# Calculated formation energy, net spin moment per atom outside the frozen 4f shells and volume per atom of crystals of space group C2/m

The formation energy, net spin moment per atom outside the frozen 4f shells and volume per atom given here for 9 crystals of space group C2/m are calculated values, obtained with PBE in VASP 6.6.1.

| crystal | formation energy (eV/atom) | net moment per atom, without frozen 4f (μB) | volume per atom (Å³) |
|---|---|---|---|
| Pr4GaNi2Ge4 | -0.723 | 0.0 | 21.69 |
| Tb2CoSi2 | -0.749 | 0.0 | 19.03 |
| Er2MnSi2 | -0.690 | 0.0 | 19.13 |
| Pr2Ni5B4 | -0.456 | 0.0 | 12.59 |
| Tm2Cr5Be2B2 | 0.089 | 0.0 | 13.26 |
| Nd7Fe4B9 | -0.006 | 0.0 | 17.98 |
| Er11Fe4P6 | -0.907 | 0.1 | 20.20 |
| Sm2Fe4NiB4 | -0.337 | 0.5 | 12.44 |
| Tm2Mn4NiB4 | -0.324 | 0.7 | 12.32 |

In most cases, the volume per atom is smaller where the formation energy is higher. The tendency is not followed by Tm2Cr5Be2B2 and Sm2Fe4NiB4. Although the formation energy of Tm2Cr5Be2B2 is higher (0.089 eV/atom against -0.337 eV/atom), its volume per atom is larger than that of Sm2Fe4NiB4 (13.26 Å³ against 12.44 Å³). Values of formation energy extend from -0.907 eV/atom, calculated for Er11Fe4P6, up to 0.089 eV/atom, calculated for Tm2Cr5Be2B2.